## Minimum optical phonon frequency, maximum zone-centre phonon frequency without LO shift and band gap of crystals of space group C2/c

Calculations with PBEsol, run in the unnamed code, gave the minimum optical phonon frequency, maximum zone-centre phonon frequency without LO shift and band gap of 12 crystals of space group C2/c, which are listed in the table.

| crystal | min. optical phonon at Γ (cm⁻¹) | max. phonon at Γ, no LO shift (cm⁻¹) | band gap (eV) |
|---|---|---|---|
| ScTaO4 | 105 | 804 | 3.7 |
| LaNbO4 | 111 | 782 | 3.6 |
| Sr2ScNbO6 | -62 | 808 | 3.0 |
| NaMgGaO3 | -108 | 737 | 2.2 |
| AsO2 | 83 | 778 | 2.1 |
| NaMgAlS3 | -166 | 540 | 2.0 |
| Sr3Si2P4 | 67 | 492 | 0.8 |
| AlInS2 | 25 | 494 | 0.4 |
| LaNbS4 | 66 | 416 | 0.3 |
| Pb3TeSe2 | 25 | 130 | 0.3 |
| Co5B2 | 110 | 654 | 0.0 |
| LaNbSe4 | 41 | 269 | 0.0 |

Across the table, the maximum zone-centre phonon frequency without LO shift was generally higher for crystals whose band gap was larger. Sr3Si2P4 did not follow this tendency. Its band gap was larger than that of Co5B2 (0.8 eV against 0.0 eV), yet its maximum zone-centre phonon frequency without LO shift was lower, at 492 cm⁻¹ against 654 cm⁻¹. As is usual for PBEsol, the calculated band gaps were likely smaller than measured ones. In the table of phonon frequencies, negative values were used to mark imaginary frequencies. Any structure with such a value was taken to be unstable in the form given.